Crystals of space group Pm, with effective hole mass, formation energy, density and lattice parameter b

Each of the 7 crystals of space group Pm in this table has its effective hole mass, formation energy, density and lattice parameter b given, calculated with WC in SIESTA 5.4.2.

| crystal | hole mass (mₑ) | formation energy (eV/atom) | density (g/cm³) | b (Å) |
|---|---|---|---|---|
| ZnCd3TeSeS2 | 0.20 | −0.530 | 5.21 | 4.245 |
| MgZnCd2O4 | 0.38 | −1.573 | 5.60 | 3.415 |
| Al4AsP3 | 0.39 | −0.567 | 2.69 | 3.915 |
| MgZn2CdO4 | 0.53 | −1.679 | 5.31 | 3.331 |
| Ti3Si3N8 | 1.28 | −1.455 | 3.35 | 3.048 |
| ZrHfGe2O8 | 1.79 | −2.535 | 6.84 | 3.607 |
| WSnO5 | 1.98 | −1.877 | 6.70 | 3.765 |

Crystals with a higher formation energy mostly have a smaller effective hole mass. MgZnCd2O4 and Al4AsP3 are one counterexample. The formation energy of Al4AsP3 (−0.567 eV/atom) is higher than that of MgZnCd2O4 (−1.573 eV/atom), but the effective hole mass of Al4AsP3 (0.39 mₑ) is larger than that of MgZnCd2O4 (0.38 mₑ).

The effective hole mass ranges from 0.20 mₑ for ZnCd3TeSeS2 up to 1.98 mₑ for WSnO5. Averaged over the 3 crystals that contain cadmium, the effective hole mass is 0.37 mₑ. Over the remaining ones it is 1.36 mₑ.